Crystals of space group P6/mmm and their formation energy, volume per atom and maximum atomic spin moment

The table below lists formation energy, volume per atom and maximum atomic spin moment for 9 crystals of space group P6/mmm. All values are calculated, using PBE in VASP 6.6.1.

```
crystal	formation energy (eV/atom)	volume per atom (Å³)	max. spin moment of an atom (μB)
PrCu3C2	0.597	12.06	2.05
NaCo3B	0.247	11.63	1.10
VMn6Sn6	0.059	17.27	2.37
MgMn6Ga2Sn4	-0.032	16.78	2.53
PrRu3C2	-0.119	12.71	1.84
SrIn3Ni2	-0.234	21.17	0.00
Y3Co9Ni4B2	-0.285	12.75	1.51
ZrCo6Ge6	-0.329	13.29	0.00
ZrNi6Ge6	-0.369	13.63	0.00
```

For formation energy, PrCu3C2 is at the top with 0.597 eV/atom. ZrNi6Ge6 is at the bottom with −0.369 eV/atom. There is a rough trend. A larger maximum atomic spin moment mostly comes with a higher formation energy. It doesn't hold for every pair. MgMn6Ga2Sn4 has a maximum atomic spin moment of 2.53 μB and PrCu3C2 one of 2.05 μB. Still, the formation energy of MgMn6Ga2Sn4 (−0.032 eV/atom) is lower than that of PrCu3C2 (0.597 eV/atom). Of these crystals, 3 contain nickel. Their mean formation energy is −0.296 eV/atom, against 0.070 eV/atom for the rest.